**Calculated minimum direct gap and ionisation energy for films with (010) faces**

The table below gives the minimum direct gap and ionisation energy for 7 films with (010) faces. All numbers come from PBEsol+D3 calculations run in GPAW. The structures used here come from an earlier relaxation with PBE.

\begin{tabular}{lrrrr}
\hline
crystal & crystal structure & film & minimum direct gap (eV) & ionisation energy (eV) \\
\hline
Ga2Te3(010) & Cc & 19.3 Å & 0.91 & 4.9 \\
GaIn2AsP2(010) & Imm2 & 8.3 Å & 0.92 & 5.1 \\
Sb4Te3Se3(010) & C2/m & 8.3 Å & 1.04 & 4.8 \\
LiBC5(010) & Amm2 & 11.5 Å & 1.13 & 5.1 \\
Zn3CdHg2Se6(010) & Cm & 6.3 Å & 1.28 & 5.7 \\
SnSiO4(010) & Cmmm & 6.5 Å & 1.57 & 7.6 \\
CaMgC4(010) & Cm & 3.7 Å & 3.24 & 6.7 \\
\hline
\end{tabular}

The minimum direct gap ranges from 0.91 eV for Ga2Te3(010) to 3.24 eV for CaMgC4(010). In most cases, a higher ionisation energy goes with a larger minimum direct gap. Comparing Ga2Te3(010) and Sb4Te3Se3(010) shows an exception. The ionisation energy is higher for Ga2Te3(010) (4.9 eV) than for Sb4Te3Se3(010) (4.8 eV). The minimum direct gap, however, is smaller for Ga2Te3(010) (0.91 eV) than for Sb4Te3Se3(010) (1.04 eV).